**Calculated surface energy and mean nearest-neighbour distance of films with (10-10) faces**

The following table gives surface energy and mean nearest-neighbour distance for each of 16 films with (10-10) faces, as calculated at the MACE-MPA-0+D3(BJ) level in MACE 0.3.16.

| crystal | crystal structure | film | surface energy (J/m²) | mean nearest-neighbour distance (Å) |
|---|---|---|---|---|
| GaSb(10-10) | wurtzite | 7.6 Å | 0.582 | 2.622 |
| In6SbAs2P3(10-10) | P31m | 6.4 Å | 0.642 | 2.568 |
| Cs2ScCoBr6(10-10) | P-3m1 | 6.6 Å | 0.185 | 2.846 |
| GaInO3(10-10) | P6_3/mmc | 8.6 Å | 1.143 | 1.982 |
| AlInCu2O4(10-10) | P-3m1 | 13.3 Å | 0.702 | 1.898 |
| ScAl2Ga3N6(10-10) | P31m | 9.7 Å | 2.204 | 1.884 |
| Si3Ge6SnPb2(10-10) | P31m | 18.7 Å | 0.680 | 2.495 |
| ScInO3(10-10) | P6_3/mmc | 9.0 Å | 1.363 | 2.075 |
| Sn3N4(10-10) | P6_3/m | 7.6 Å | 1.328 | 2.030 |
| ZnO(10-10) | wurtzite | 8.5 Å | 1.195 | 1.929 |
| GaN(10-10) | wurtzite | 8.3 Å | 1.887 | 1.880 |
| BaNaP(10-10) | P-62m | 6.8 Å | 0.809 | 2.971 |
| InN(10-10) | wurtzite | 12.3 Å | 1.569 | 2.137 |
| Al3In3Sb2AsP3(10-10) | P31m | 6.3 Å | 0.542 | 2.464 |
| MgZnO2(10-10) | R-3m | 5.2 Å | 2.013 | 1.946 |
| YAuO2(10-10) | P6_3/mmc | 6.1 Å | 1.012 | 2.077 |

The surface energy ranges from 0.185 J/m² for Cs2ScCoBr6(10-10) to 2.204 J/m² for ScAl2Ga3N6(10-10). The surface energy and the mean nearest-neighbour distance tend to move in opposite directions: a higher surface energy usually comes with a smaller mean nearest-neighbour distance. An exception is found in InN(10-10) and AlInCu2O4(10-10). The surface energy is 1.569 J/m² for InN(10-10) and 0.702 J/m² for AlInCu2O4(10-10), so InN(10-10) has the higher surface energy, while its mean nearest-neighbour distance, 2.137 Å, is larger than that of AlInCu2O4(10-10), 1.898 Å.